**Crystals of space group P6/mmm: formation energy and maximum atomic spin moment**

Here you will find 11 crystals of space group P6/mmm, each with its formation energy and maximum atomic spin moment. None of these values are measured. They come from PBE calculations run in VASP 6.6.1.

```json
[
  {"crystal": "Ca2FeSi3", "formation energy (eV/atom)": 0.50, "max. spin moment of an atom (μB)": 2.70},
  {"crystal": "TaCr6Ge4Sn2", "formation energy (eV/atom)": 0.06, "max. spin moment of an atom (μB)": 0.00},
  {"crystal": "KIn3Cd6Co2", "formation energy (eV/atom)": 0.04, "max. spin moment of an atom (μB)": 0.71},
  {"crystal": "Hf6TaCo3C8", "formation energy (eV/atom)": -0.03, "max. spin moment of an atom (μB)": 0.94},
  {"crystal": "VCo6Ge4Sn2", "formation energy (eV/atom)": -0.06, "max. spin moment of an atom (μB)": 1.86},
  {"crystal": "YCo5", "formation energy (eV/atom)": -0.11, "max. spin moment of an atom (μB)": 1.53},
  {"crystal": "CaNi4C", "formation energy (eV/atom)": -0.13, "max. spin moment of an atom (μB)": 0.00},
  {"crystal": "FePdSn2", "formation energy (eV/atom)": -0.19, "max. spin moment of an atom (μB)": 2.26},
  {"crystal": "MgNi6Ge6", "formation energy (eV/atom)": -0.26, "max. spin moment of an atom (μB)": 0.00},
  {"crystal": "CaZn3Ni2", "formation energy (eV/atom)": -0.31, "max. spin moment of an atom (μB)": 0.00},
  {"crystal": "LuCo4B", "formation energy (eV/atom)": -0.33, "max. spin moment of an atom (μB)": 1.65}
]
```

The 3 crystals that contain nickel have a mean maximum atomic spin moment of 0.00 μB. The others have a mean of 1.46 μB. We see no clear connection between the formation energy and the maximum atomic spin moment of these crystals.